# A table of boron-doped crystals that contain nitrogen and their substitution energy and distance to the site's neighbours

This table collects 17 boron-doped crystals that contain nitrogen together with their substitution energy and distance to the site's neighbours. The values come from calculations with PBEsol, run in VASP.

| crystal | crystal structure | defect | substitution energy (eV) | mean distance to neighbours (Å) |
|---|---|---|---|---|
| TaWCN | Pmm2 | B-doped, cell of 32 atoms | 0.8 | 2.2242 |
| TaNb3N4 | P-6m2 | B-doped, cell of 32 atoms | 3.1 | 2.2302 |
| WN | wurtzite | B-doped, cell of 36 atoms | 1.4 | 2.3674 |
| Sc2AlN3 | Cmc2_1 | B-doped, cell of 36 atoms | 1.9 | 1.7677 |
| Ga2CuSiN4 | P-6m2 | B-doped, cell of 32 atoms | 3.0 | 2.0560 |
| Si3Ge3N8 | Cc | B-doped, cell of 28 atoms | 0.4 | 1.6064 |
| Hf2TiCN2 | P3m1 | B-doped, cell of 24 atoms | 0.9 | 2.2289 |
| ZrTiCN | R3m | B-doped, cell of 28 atoms | 1.0 | 2.2577 |
| Ti2CrCN2 | P-3m1 | B-doped, cell of 24 atoms | 1.0 | 2.1559 |
| Ti2TaWN4 | P3m1 | B-doped, cell of 32 atoms | 2.0 | 2.1913 |
| NbMo2CN2 | P-6m2 | B-doped, cell of 24 atoms | -0.5 | 2.1976 |
| Ge2SiN4 | R3m | B-doped, cell of 28 atoms | 3.7 | 1.7220 |
| Hf4CN3 | Pm-3m | B-doped, cell of 32 atoms | 0.7 | 2.2785 |
| HfN | zinc blende | B-doped, cell of 32 atoms | 2.9 | 2.2251 |
| GaAl3N4 | P3m1 | B-doped, cell of 32 atoms | 0.2 | 1.6649 |
| Si3N4 | P6_3/m | B-doped, cell of 28 atoms | 2.7 | 1.6056 |
| ZrHf3C2N2 | P4mm | B-doped, cell of 32 atoms | 1.0 | 2.3031 |

If you compare the substitution energy with the distance to the site's neighbours, no clear pattern shows up in this table. The crystals that contain carbon, 7 in all, have a mean substitution energy of 0.7 eV, while the other crystals have a mean of 2.1 eV.

The defects are neutral. Their energies assume that atoms are exchanged with the pure elements.